### Calculated refractive index, maximum zone-centre phonon frequency without LO shift, formation energy and static permittivity: crystals that contain tellurium

For 11 crystals that contain tellurium, we calculated the refractive index, maximum zone-centre phonon frequency without LO shift, formation energy and static permittivity with r2SCAN, using the unnamed plane-wave code. The results are collected in the table.

| crystal | structure | long-wavelength refractive index | max. phonon at Γ, no LO shift (cm⁻¹) | formation energy (eV/atom) | static relative permittivity |
|---|---|---|---|---|---|
| TeO3 | R-3c | 2.13 | 846.82 | −0.9322 | 12.6 |
| ZnTe | zinc blende | 2.80 | 176.11 | −0.5648 | 10.5 |
| Mg5CdTe6 | P31m | 2.30 | 261.60 | −0.9774 | 7.7 |
| MgTe | zinc blende | 2.23 | 238.15 | −1.0602 | 7.3 |
| Zn2AlAgTe4 | I-42m | 2.80 | 311.17 | −0.4970 | 10.3 |
| Mg2TeSe | I-42d | 2.16 | 304.52 | −1.2522 | 7.1 |
| Ga2Te5 | I4/m | 3.48 | 233.01 | −0.2989 | 21.6 |
| TeO2 | P2_12_12_1 | 2.14 | 811.89 | −1.0580 | 15.2 |
| LiAlTe2 | I-42d | 2.36 | 337.88 | −0.8591 | 7.7 |
| Mg6TeSe5 | P3m1 | 2.10 | 329.91 | −1.3894 | 6.9 |
| Zn2TeSe | I-42d | 2.68 | 208.68 | −0.6915 | 10.2 |

On the whole, the refractive index rises with the formation energy: where the formation energy is higher, the refractive index is mostly higher too. Not every pair fits. Take TeO3 (formation energy −0.9322 eV/atom, refractive index 2.13) and MgTe (formation energy −1.0602 eV/atom, refractive index 2.23): TeO3 has the higher formation energy, yet its refractive index is lower.

The 4 crystals that contain magnesium have a mean refractive index of 2.20, the others one of 2.63. Of all crystals in the table, Ga2Te5 has the highest refractive index (3.48), and Mg6TeSe5 has the lowest refractive index (2.10).